## Crystals of the CsCl type, calculated density of states near the Fermi level, lattice parameter a, Fermi velocity and maximum zone-centre phonon frequency without LO shift

Each row gives density of states near the Fermi level, lattice parameter a, Fermi velocity and maximum zone-centre phonon frequency without LO shift for one of 8 crystals of the CsCl type. The numbers were calculated with rev-vdW-DF2, using VASP 6.6.1.

| crystal | DOS within 0.2 eV of the Fermi level (states/eV per atom) | a (Å) | mean Fermi velocity (×10⁵ m/s) | max. phonon at Γ, no LO shift (cm⁻¹) |
|---|---|---|---|---|
| FePd | 1.46 | 3.022 | 2.7 | 173.0 |
| MgSc | 1.26 | 3.572 | 3.1 | 262.2 |
| LuMg | 1.14 | 3.691 | 3.7 | 223.8 |
| CuW | 1.10 | 3.020 | 4.0 | 201.5 |
| NbW | 0.58 | 3.223 | 8.2 | 232.6 |
| WMo | 0.52 | 3.159 | 6.3 | 183.1 |
| MgAg | 0.28 | 3.300 | 13.3 | 202.7 |
| ZnAu | 0.24 | 3.164 | 14.6 | 134.7 |

The highest density of states near the Fermi level in the table belongs to FePd, at 1.46 states/eV per atom. The lowest belongs to ZnAu, at 0.24 states/eV per atom. In this table, the density of states near the Fermi level tends to drop as the Fermi velocity rises. The tendency does not hold for NbW compared with WMo. NbW has the higher Fermi velocity, 8.2 ×10⁵ m/s against 6.3 ×10⁵ m/s. Its density of states near the Fermi level of 0.58 states/eV per atom is still higher than the 0.52 states/eV per atom of WMo.